Crystals of four elements: maximum atomic spin moment and degree of spin polarisation near the Fermi level

Calculated values of the maximum atomic spin moment and degree of spin polarisation near the Fermi level for 7 crystals of four elements are collected in the table. The calculations used r2SCAN+rVV10 in the unnamed code. The crystal structures were relaxed beforehand with PBEsol, a different method from the one used for these values. Unlike the other columns, the mean atomic mass is not calculated but taken from the formula.

```
crystal      structure  max. spin moment of an atom (μB)  mean atomic mass (u)  degree of spin polarisation (%)
ZrTi3CrN5         I4mm                               2.3                 35.69                                7
CaFeSO          P6_3mc                               3.1                 36.00                              100
Sr2CrGeO6        P-3m1                               1.7                 39.59                              100
BaHfFe2O6       P4/mmm                               2.8                 52.35                               54
Zn3CrAs2Cl2       Cmm2                               3.5                 58.61                               97
Li4In2CoAu         R3m                               1.8                 64.16                               24
Co2Ni2PdPt        P3m1                               2.1                 89.46                               71
```

In this table, no clear link between the degree of spin polarisation near the Fermi level and the maximum atomic spin moment can be seen.